Calculated Young's modulus and elastic constant C33 for crystals that contain antimony

For this comparison I took 11 crystals that contain antimony and calculated their Young's modulus and elastic constant C33 with SevenNet-0+D3(BJ), using SevenNet 0.13.0.

| crystal | Young's modulus (GPa) | C33 (GPa) |
|---|---|---|
| Ba2AgSbO6 (I4/m) | 93.11 | 121 |
| BSbO4 (I-4) | 52.18 | 62 |
| Ca4SbAsO (I4mm) | 60.61 | 69 |
| KNa4LiSb2 (R-3m) | 22.58 | 28 |
| Al3SbAs2 (P3m1) | 59.90 | 112 |
| Bi4Sb2Te5Se (P3m1) | 34.23 | 46 |
| SbAsTe2S (R3m) | 17.78 | 43 |
| Sb2Se3 (R-3m) | 37.62 | 67 |
| InSbTeSe2 (R3m) | 16.17 | 52 |
| AlGa2InSbAs3 (R3m) | 49.61 | 99 |
| Sb2TeSe (P3m1) | 35.15 | 43 |

If I sort the table by elastic constant C33, Ba2AgSbO6 comes out on top at 121 GPa and KNa4LiSb2 at the bottom at 28 GPa. Crystals with a higher elastic constant C33 mostly turn out to have a higher Young's modulus as well. InSbTeSe2 and Sb2TeSe break the pattern. With 52 GPa, InSbTeSe2 has the higher elastic constant C33 (against 43 GPa for Sb2TeSe), while its Young's modulus of 16.17 GPa is lower than the 35.15 GPa of Sb2TeSe. The 4 crystals that contain tellurium average 46 GPa in elastic constant C33. The remaining ones average 80 GPa.